**Bulk modulus and volume per atom for a set of crystals that contain iodine**

The table below lists the bulk modulus and volume per atom of 11 crystals that contain iodine, calculated with WC in SIESTA.

```
crystal	structure	bulk modulus (GPa)	volume per atom (Å³)
Cs2IBr	Heusler	15.0	41.73
Cs2PdI6	Fm-3m	15.7	38.23
AgI	zinc blende	37.3	33.59
CuAg3I4	P-43m	41.3	31.61
CuAuI2	P3m1	40.4	30.44
SrCaPI	P4/mmm	40.6	30.19
Na2HgSI	P4/mmm	23.1	29.77
CuAgI2	P-4m2	44.2	29.74
Na3SI	Pm-3m	20.5	29.50
Cu3AgI4	P-43m	47.4	28.01
CuI	zinc blende	53.0	26.30
```

As a general tendency, a larger volume per atom goes with a lower bulk modulus in this table. Compare CuAg3I4 with Na3SI. The volume per atom of CuAg3I4 is larger (31.61 Å³ against 29.50 Å³), yet its bulk modulus (41.3 GPa) is higher than that of Na3SI (20.5 GPa). Mean volume per atom: 29.22 Å³ for the 5 crystals that contain copper, 33.84 Å³ for all others.